Calculations with r2SCANh in VASP gave the minimum direct gaps shown here. The set covers 9 crystals that contain sulfur. The crystal structures were relaxed beforehand with r2SCAN. The mean atomic mass is not a calculated result. It follows from the formula.

| crystal | structure | mean atomic mass (u) | minimum direct gap (eV) |
|---|---|---|---|
| Mg2SeS | P3m1 | 39.91 | 4.094 |
| YTlS2 | R-3m | 89.35 | 3.509 |
| ZnS | zinc blende | 48.72 | 3.384 |
| K3AsS4 | I-42m | 40.06 | 3.359 |
| Zn2SeS | P3m1 | 60.45 | 2.726 |
| Zn5Se2S3 | R3m | 58.10 | 2.645 |
| Pb4Se3S | P-6m2 | 137.22 | 1.919 |
| Cd2SeS | P3m1 | 83.96 | 1.760 |
| Hg2SeS | P3m1 | 128.05 | 0.196 |

In most cases, where the mean atomic mass is higher, the minimum direct gap is smaller. Compare YTlS2 and Zn5Se2S3. YTlS2 has the higher mean atomic mass, 89.35 u against 58.10 u. Its minimum direct gap, 3.509 eV, is still larger than the 2.645 eV of Zn5Se2S3. One element changes down a group: Zn2SeS 2.726 eV, Cd2SeS 1.760 eV, Hg2SeS 0.196 eV. The minimum direct gap falls at each step. The minimum direct gap is largest for Mg2SeS and smallest for Hg2SeS. The two values are 4.094 eV and 0.196 eV. Among the 6 crystals that contain selenium, the mean minimum direct gap is 2.223 eV. Among the others it is 3.417 eV.